### Calculated lattice parameter a, density and density of states near the Fermi level for crystals of space group P-6m2 that contain sulfur

I calculated the lattice parameter a, density and density of states near the Fermi level for 8 crystals of space group P-6m2 that contain sulfur with LDA, using the unnamed code, and put the results in the table below. The mean atomic mass is taken from the formula, not from any of the calculations.

```
crystal   a (Å)  density (g/cm³)  DOS within 0.2 eV of the Fermi level (states/eV per atom)  mean atomic mass (u)
ReWS4    3.1107            8.215                                                        0.5                    83
Fe2SeS   3.3379            7.476                                                        0.9                    56
ReMoS4   3.1064            6.829                                                        0.5                    68
NbReS4   3.2284            6.510                                                        0.8                    68
ReSnS4   3.3822            6.326                                                        0.4                    72
ZrReS4   3.3434            5.969                                                        0.6                    68
TiReS4   3.2220            5.854                                                        0.7                    60
NbMoS4   3.1985            4.988                                                        0.4                    53
```

The density and the lattice parameter a don't appear to be related in any obvious way here. The largest lattice parameter a here belongs to ReSnS4, at 3.3822 Å. The smallest lattice parameter a belongs to ReMoS4, at 3.1064 Å.